I calculated the formation energy, mean nearest-neighbour distance and density for 17 crystals that contain ruthenium with PBE, using GPAW, and put the results in the table below. The mean atomic mass is taken from the formula, not from any of the calculations.

```
crystal        structure  formation energy (eV/atom)  mean nearest-neighbour distance (Å)  density (g/cm³)  mean atomic mass (u)
Co3RuSi8            Cmmm                     -0.3874                               2.3303              5.2                  41.9
CoNiRu2Si8          C2/m                     -0.3547                               2.3350              5.3                  45.4
Al3Ru2          P6_3/mmc                     -0.1845                               2.4646              5.9                  56.6
TiNiRuSi2          I-4m2                     -0.5655                               2.4209              6.2                  52.8
Ba2NbRuO6         P4/mmm                     -2.3654                               2.1749              6.9                  56.5
RuSi           NiAs type                     -0.3737                               2.4374              7.4                  64.6
Al6NiRh2Ru3         Immm                     -0.8238                               2.5725              7.6                  60.8
RuSe2               Pnnm                     -0.4087                               2.4726              7.7                  86.3
AlCuRu              I4mm                     -0.1630                               2.5631              7.9                  63.9
AlCoRuSn            P4mm                     -0.2470                               2.6265              8.8                  76.4
RuMoN2              Pnnm                      0.1166                               2.1536              9.4                  56.3
Al2NiPtRu           I4mm                     -0.3121                               2.5000              9.8                  81.8
Ru2Mo        cubic Laves                      0.3107                               2.6577             11.0                  99.4
AgRu                R-3m                      0.5523                               2.7487             11.1                 104.5
NiRhRu              P3m1                      0.0942                               2.5934             11.1                  87.6
IrRu2          CdI2 type                      0.0193                               2.6687             15.6                 131.5
RuRe5              P-62m                     -0.0287                               2.7291             19.4                 172.0
```

Crystals with a larger mean nearest-neighbour distance mostly have a higher mean atomic mass as well, though not in every case. It doesn't hold for Al6NiRh2Ru3 and RuSe2. With 2.5725 Å against 2.4726 Å, Al6NiRh2Ru3 has the larger mean nearest-neighbour distance of the two, yet its mean atomic mass (60.8 u) is lower than that of RuSe2 (86.3 u).